Properties of crystals of space group Cm: mean nearest-neighbour distance, minimum direct gap, formation energy and effective electron mass

The table lists the mean nearest-neighbour distance, minimum direct gap, formation energy and effective electron mass of 17 crystals of space group Cm, as calculated with r2SCAN+rVV10 in the unnamed plane-wave code.

| crystal | mean nearest-neighbour distance (Å) | minimum direct gap (eV) | formation energy (eV/atom) | electron mass (mₑ) |
|---|---|---|---|---|
| NaCNO | 1.4938 | 5.172 | −1.0386 | 0.64 |
| Y2TiSiO7 | 1.7996 | 4.969 | −3.5953 | 2.97 |
| Y2SiSnO7 | 1.8426 | 4.512 | −3.1152 | 0.51 |
| Y2HfSiO7 | 1.8473 | 5.243 | −3.6416 | 0.49 |
| Y2ZrSiO7 | 1.8526 | 5.244 | −3.6225 | 0.51 |
| AlGa3PN3 | 2.0043 | 0.428 | −0.6276 | 0.19 |
| MgSn3O4 | 2.0743 | 1.624 | −1.5497 | 0.43 |
| La3ScO6 | 2.2182 | 4.040 | −3.7043 | 3.14 |
| La3LuO6 | 2.3018 | 4.302 | −3.7359 | 1.42 |
| La3YO6 | 2.3381 | 4.325 | −3.7593 | 1.23 |
| LaLuTa2S8 | 2.4323 | 0.864 | −1.5524 | 0.43 |
| Ge7SnS8 | 2.4345 | 1.287 | −0.3638 | 0.29 |
| LaYTa2S8 | 2.4425 | 0.749 | −1.5919 | 0.37 |
| Ge7SnSe8 | 2.5638 | 1.014 | −0.2429 | 0.24 |
| In6Se5S | 2.6136 | 0.860 | −0.6691 | 0.12 |
| Sc3BiTe2Se4 | 2.7456 | 1.148 | −1.4225 | 0.67 |
| Bi3SbTe5Se | 2.9859 | 0.506 | −0.2506 | 0.14 |

In general, the effective electron mass is smaller where the formation energy is higher. An exception is seen for NaCNO and LaYTa2S8: NaCNO has the higher formation energy of the two (−1.0386 eV/atom against −1.5919 eV/atom), yet its effective electron mass is larger (0.64 mₑ against 0.37 mₑ).